# Formation energies of crystals of space group Imma

The table below lists the formation energies of 9 crystals of space group Imma, calculated with PBE in CP2K. Mean atomic masses were taken from the formulas, not from the calculations.

```
crystal   mean atomic mass (u)  formation energy (eV/atom)
LaYZr2O7                    47                      -3.476
Mg2TiO4                     23                      -2.818
Sc3GaN4                     33                      -1.463
GaInCuO4                    45                      -1.270
TiSnSe4                     80                      -0.686
TaNbC2                      74                      -0.665
ScHfAlGa                    80                      -0.405
TiTaMo                     108                      -0.046
In2CO                       64                       0.096
```

Crystals with a higher mean atomic mass mostly have a higher formation energy as well. An exception is TiSnSe4: its mean atomic mass is higher than that of In2CO (80 u against 64 u), yet its formation energy is lower (-0.686 eV/atom against 0.096 eV/atom). Take the 4 crystals that contain oxygen. Their mean formation energy is -1.867 eV/atom, against -0.653 eV/atom for the others. The highest formation energy in the table belongs to In2CO (0.096 eV/atom), the lowest to LaYZr2O7 (-3.476 eV/atom).